Listed below are the degree of spin polarisation near the Fermi level, maximum atomic spin moment and density of states near the Fermi level of 9 crystals of two elements. All values were calculated at the PBE level, with ABINIT used throughout.

| crystal | structure | degree of spin polarisation (%) | max. spin moment of an atom (μB) | DOS within 0.2 eV of the Fermi level (states/eV per atom) |
|---|---|---|---|---|
| NiO | rock salt | 6 | 1.408 | 0.6 |
| FeCo | CsCl type | 54 | 2.857 | 0.6 |
| FeO | rock salt | 100 | 3.542 | 0.7 |
| LuNi5 | P6/mmm | 40 | 0.421 | 1.0 |
| CrN | rock salt | 77 | 2.421 | 1.0 |
| CoRh | CsCl type | 76 | 2.138 | 1.4 |
| CoRh | R-3m | 33 | 1.929 | 1.5 |
| RuMo | CsCl type | 21 | 0.416 | 1.8 |
| Ce3Al | P6_3/mmc | 33 | 0.426 | 3.4 |

A larger maximum atomic spin moment is, in most cases, accompanied by a higher degree of spin polarisation near the Fermi level. NiO goes against this: its maximum atomic spin moment is larger than that of LuNi5 (1.408 μB against 0.421 μB), yet its degree of spin polarisation near the Fermi level is lower (6 % against 40 %). The largest maximum atomic spin moment in the table is found for FeO (3.542 μB), and the smallest for RuMo (0.416 μB).